# The formation energy and volume per atom of crystals that contain zirconium from calculation

We calculated the formation energy and volume per atom of 10 crystals that contain zirconium with MACE-MPA-0+D3(BJ) in MACE 0.3.16 and list the results below.

```
crystal             formation energy (eV/atom)  volume per atom (Å³)
ZrHf2Se4S2 (Cm)                          −1.47                  23.3
ZrSiSe (P4/nmm)                          −1.21                  17.8
ZrMnIrGe (F-43m)                         −0.40                  15.4
SrCaZr2O6 (Amm2)                         −3.39                  14.6
ZrHfSO3 (Pmm2)                           −3.03                  14.5
Sr2ZrTiO6 (P4mm)                         −3.40                  13.4
La2ZrZnO6 (Fm-3m)                        −3.02                  13.3
Y2MgZrO6 (P2_1/c)                        −3.54                  12.3
ZrHfTiSiO8 (I-4m2)                       −3.37                  11.7
Zr2HfO6 (I4/mmm)                         −3.60                  11.1
```

At the top of the formation energy scale stands ZrMnIrGe with −0.40 eV/atom, at the bottom Zr2HfO6 with −3.60 eV/atom. Crystals with a higher formation energy tend to have a larger volume per atom as well. The trend does not hold for La2ZrZnO6 relative to SrCaZr2O6. The formation energy is higher for La2ZrZnO6 (−3.02 eV/atom) than for SrCaZr2O6 (−3.39 eV/atom), while the volume per atom is smaller for La2ZrZnO6 (13.3 Å³) than for SrCaZr2O6 (14.6 Å³). Of the crystals listed, 7 contain oxygen. Their formation energy averages −3.34 eV/atom, that of the others −1.03 eV/atom.